The table below lists the calculated work function and density of states near the Fermi level of 7 films that contain titanium. All values were obtained with BLYP in VASP. Before these calculations, the structures were relaxed with a different method, PBEsol.

```
crystal           crystal structure                    film  work function (eV)  DOS within 0.2 eV of the Fermi level (states/eV per atom)
TiSe(11-20)                       –  8 Å, Se at the surface                3.53                                                        0.9
TiN(001)                  rock salt                   6.3 Å                2.67                                                        0.4
Ti5Te2Se3(11-20)                  –  8 Å, Te at the surface                3.80                                                        0.9
TiSiGe(110)                    F222                   8.4 Å                3.70                                                        0.6
TiRu(110)                 CsCl type                   8.6 Å                4.23                                                        0.8
ZrTi2N2O(110)                  I4mm                  10.9 Å                2.20                                                        0.5
TiH2(110)                  fluorite                  10.8 Å                3.02                                                        0.6
```

As a rule, though not without exceptions, the density of states near the Fermi level rises with the work function. The tendency does not hold everywhere. For TiRu(110), the work function is 4.23 eV, above the 3.53 eV of TiSe(11-20), but the density of states near the Fermi level of TiRu(110), 0.8 states/eV per atom, is lower than that of TiSe(11-20), 0.9 states/eV per atom.